The following table holds the shear modulus, volume per atom and bulk modulus of 13 crystals of three elements. The values come from calculations in SevenNet 0.13.0 with SevenNet-0+D3(BJ).

| crystal | structure | shear modulus (GPa) | volume per atom (Å³) | bulk modulus (GPa) |
|---|---|---|---|---|
| Si3SnO8 | P2 | 126.9 | 8.78 | 233 |
| Sc4AlN5 | R-3m | 116.9 | 10.54 | 239 |
| LiGaO2 | Pna2_1 | 41.0 | 10.87 | 89 |
| NbCuO3 | R-3c | 51.5 | 11.25 | 210 |
| HfCdO3 | R3c | 69.9 | 12.87 | 170 |
| NaGaO2 | Pna2_1 | 29.8 | 13.30 | 75 |
| NaTa3O8 | Pmmn | 25.5 | 14.30 | 65 |
| Sr3Ca2O5 | C2/m | 58.0 | 15.78 | 89 |
| Mo4Te3Se5 | Pm | 16.7 | 22.01 | 52 |
| Li3PSe4 | I-42m | 4.4 | 22.06 | 26 |
| In2HgS4 | I-4 | 12.7 | 25.49 | 32 |
| CdHg4S5 | I-4m2 | 8.1 | 25.90 | 54 |
| CsBaI3 | cubic perovskite | 7.9 | 57.36 | 29 |

CsBaI3 shows the largest volume per atom in the table, 57.36 Å³. The smallest volume per atom, 8.78 Å³, belongs to Si3SnO8. Across the table, the bulk modulus mostly decreases as the volume per atom increases. The tendency does not hold for CdHg4S5 compared with Li3PSe4. Although the volume per atom of CdHg4S5 is larger, at 25.90 Å³ against 22.06 Å³, its bulk modulus of 54 GPa is higher than the 26 GPa of Li3PSe4. For the 7 crystals that contain oxygen, the mean volume per atom is 12.45 Å³. The remaining entries average 27.23 Å³.